# Calculated density of states near the Fermi level, formation energy and mean nearest-neighbour distance of crystals that contain indium

For 8 crystals that contain indium, the table gives the density of states near the Fermi level, formation energy and mean nearest-neighbour distance as we calculate them with PBEsol, using VASP 6.6.1.

```
crystal                    DOS within 0.2 eV of the Fermi level (states/eV per atom)  formation energy (eV/atom)  mean nearest-neighbour distance (Å)
AlIn2SbN2 (I-4m2)                                                               0.31                       -0.29                                 2.21
In3Ag3Au2 (Pmm2)                                                                0.26                       -0.08                                 2.89
In3Au2Sn (R3m)                                                                  0.36                       -0.23                                 2.83
AlIn3AsN3 (Pm)                                                                  0.16                       -0.13                                 2.09
BaInH3 (cubic perovskite)                                                       0.39                       -0.11                                 2.29
In2Cu3Ag (Amm2)                                                                 0.25                        0.05                                 2.66
In2BiP (P3m1)                                                                   0.15                        0.02                                 2.65
NbInS4 (R-3m)                                                                   0.47                       -0.57                                 2.55
```

Of all entries, NbInS4 shows the highest density of states near the Fermi level (0.47 states/eV per atom) and In2BiP the lowest density of states near the Fermi level (0.15 states/eV per atom). As a tendency, the table pairs a higher density of states near the Fermi level with a lower formation energy. In3Ag3Au2 and AlIn3AsN3 go against this tendency. The density of states near the Fermi level of In3Ag3Au2 is higher (0.26 states/eV per atom against 0.16 states/eV per atom), yet its formation energy is higher (-0.08 eV/atom against -0.13 eV/atom).